## Crystals that contain tin: computed density and elastic constant C12

Below are 14 crystals that contain tin with their density and elastic constant C12. The values were calculated with AM05, using VASP.

\begin{tabular}{lrr}
\hline
crystal & density (g/cm³) & C12 (GPa) \\
\hline
FeRu2Sn (Heusler) & 10.85 & 177 \\
SnC (zinc blende) & 6.81 & 99 \\
BaSnO3 (cubic perovskite) & 7.11 & 84 \\
PtSn2 (fluorite) & 10.73 & 83 \\
ThPtSn (half-Heusler) & 11.89 & 79 \\
ThPdSn (half-Heusler) & 10.05 & 69 \\
La3SnO (Pm-3m) & 7.36 & 46 \\
ThNiSn (half-Heusler) & 9.93 & 46 \\
GeSn (zinc blende) & 5.49 & 36 \\
Mg2Sn (antifluorite) & 3.58 & 28 \\
SnS (rock salt) & 5.28 & 15 \\
SnSe (rock salt) & 6.23 & 10 \\
CsSnI3 (cubic perovskite) & 4.35 & 5 \\
SnTe (rock salt) & 6.54 & 2 \\
\hline
\end{tabular}

In most cases, the crystal with the higher density also has the higher elastic constant C12. Not every pair follows the tendency. ThPdSn has a higher density than SnC (10.05 g/cm³ against 6.81 g/cm³), yet its elastic constant C12 of 69 GPa is lower than the 99 GPa of SnC. The elastic constant C12 ranges from 2 GPa for SnTe to 177 GPa for FeRu2Sn.